The following 11 films with (010) faces were calculated with PBE+D3 in SIESTA 5.4.2, and the table reports their band gap and ionisation energy. The crystal structures used here had previously been relaxed with PBEsol.

```
crystal          crystal structure    film  band gap (eV)  ionisation energy (eV)
SbPO4(010)                  P2_1/m  10.9 Å          3.469                    6.80
SiO2(010)                       Cc   8.7 Å          1.671                    6.55
Li2ZnGeO4(010)                C2/m   5.8 Å          2.827                    6.24
MgZn3SeS3(010)                  Cm   5.8 Å          3.084                    6.14
Si2GeN4(010)                P2_1/m   7.4 Å          1.017                    5.70
MgGeN2(010)                 Pna2_1   6.6 Å          2.101                    5.24
Na2Ag3Cl5(010)                C2/m   7.9 Å          2.202                    5.10
Mg4CdO5(010)                  Immm   4.4 Å          2.319                    4.91
GaIn2As2P(010)                Imm2   8.3 Å          0.984                    4.78
AlIn2SbAs2(010)               Imm2   8.6 Å          0.765                    4.56
Rb2S(010)                     Pnma   7.6 Å          1.620                    2.18
```

In general, the ionisation energy rises with the band gap, though not in every case. One departure concerns Mg4CdO5(010) and SiO2(010). The band gap is 2.319 eV for Mg4CdO5(010) and 1.671 eV for SiO2(010), while the ionisation energy is 4.91 eV and 6.55 eV respectively, so the ionisation energy of Mg4CdO5(010) is lower despite the larger band gap. Splitting the table by whether the crystals contain oxygen gives mean ionisation energies of 6.12 eV for those 4 and 4.81 eV for the rest.